Crystals of space group Pm-3m: density of states near the Fermi level, lattice parameter a, density and formation energy

For 9 crystals of space group Pm-3m, the density of states near the Fermi level, lattice parameter a, density and formation energy were calculated with TM using VASP, and the results are given below.

| crystal | DOS within 0.2 eV of the Fermi level (states/eV per atom) | a (Å) | density (g/cm³) | formation energy (eV/atom) |
|---|---|---|---|---|
| Y3CuN | 1.34 | 4.718 | 5.44 | −0.6474 |
| Ta3VC4 | 0.43 | 4.394 | 12.56 | −0.6306 |
| Ta3MoC4 | 0.40 | 4.428 | 13.14 | −0.5092 |
| Ta3WC4 | 0.34 | 4.426 | 14.84 | −0.4789 |
| ZrTa3C4 | 0.28 | 4.502 | 12.41 | −0.7799 |
| Y3CdN | 0.87 | 4.804 | 5.89 | −0.9287 |
| TiTa3C4 | 0.29 | 4.422 | 12.27 | −0.8147 |
| Hg3PbTe4 | 0.48 | 6.138 | 9.48 | −0.0851 |
| Zn3PbTe4 | 0.25 | 5.883 | 7.45 | −0.0958 |

Crystals with a larger lattice parameter a mostly have a lower density. Hg3PbTe4 and Y3CuN go against this tendency. The lattice parameter a of Hg3PbTe4 is larger (6.138 Å against 4.718 Å), yet its density is higher: 9.48 g/cm³ against 5.44 g/cm³.

At 14.84 g/cm³, the density of Ta3WC4 is the highest in the table. The lowest is that of Y3CuN, at 5.44 g/cm³. Averaged over the 5 crystals that contain tantalum, the density is 13.04 g/cm³. For the rest it is 7.07 g/cm³.